Crystals that contain nitrogen, longitudinal speed of sound and transverse speed of sound from calculation

Calculations with PET-OMat-S in UPET 0.3.1 give the longitudinal speed of sound and transverse speed of sound of the 8 crystals that contain nitrogen shown in the table. Mean atomic mass is fixed by the formula and needs no calculation.

```
crystal          mean atomic mass (u)  longitudinal speed of sound (km/s)  transverse speed of sound (km/s)
Hf3TiN4 (Pm-3m)                  79.9                               6.192                             3.495
Ta3Nb3P2N4 (P1)                  78.3                               6.386                             3.520
VMo3N2 (C2/m)                    61.1                               7.139                             3.780
Y4InN5 (Immm)                    54.0                               6.717                             3.987
Zr2HfCN2 (C2/m)                  66.8                               6.909                             4.057
HfTi2N3 (C2/m)                   52.7                               7.260                             4.122
Zr3CN2 (Immm)                    52.3                               7.867                             4.623
SiGe4SnN8 (R3m)                  39.2                               8.155                             4.972
```

Transverse speed of sound and longitudinal speed of sound tend to rise together, a higher transverse speed of sound mostly going with a higher longitudinal speed of sound. Y4InN5 departs from this: its transverse speed of sound is higher than that of VMo3N2 (3.987 km/s against 3.780 km/s), yet its longitudinal speed of sound is lower (6.717 km/s against 7.139 km/s).

Some of these crystals exist only on paper, and calculations of this kind cannot show whether all of them can be made.